**Band gap and formation energy for crystals of space group P1 that contain tellurium**

VASP 6.6.1 was used with PBEsol to calculate the band gap and formation energy of the 10 crystals of space group P1 that contain tellurium tabulated below. Please note that the mean atomic mass is fixed by the formula alone and is not one of the calculated quantities.

| crystal | mean atomic mass (u) | band gap (eV) | formation energy (eV/atom) |
|---|---|---|---|
| Al2TeSe2 | 67.90 | 1.90 | −0.650 |
| Li4Al2Ga2Te5Se3 | 68.51 | 1.85 | −0.748 |
| In4Cu4Te3SeS4 | 81.47 | 0.00 | −0.342 |
| Ge5Te2Se2S | 80.84 | 0.15 | −0.162 |
| GaFe2AgTe4 | 99.96 | 0.00 | 0.098 |
| InCuTeS | 84.51 | 0.00 | −0.318 |
| Zn10Te3SeS6 | 65.40 | 1.49 | −0.643 |
| Sn6TeSe3S4 | 86.07 | 0.00 | −0.371 |
| Mg4Te2SeS | 57.93 | 1.93 | −1.040 |
| Zn2HgTe3 | 119.02 | 0.21 | −0.201 |

There is a broad tendency for a larger band gap to go with a lower mean atomic mass. The trend does not hold for Zn2HgTe3 and In4Cu4Te3SeS4. Although Zn2HgTe3 has the larger band gap of the two (0.21 eV versus 0.00 eV), its mean atomic mass of 119.02 u is higher than that of In4Cu4Te3SeS4 (81.47 u).

Users should expect the PBEsol band gaps to be smaller, as a rule, than measured values.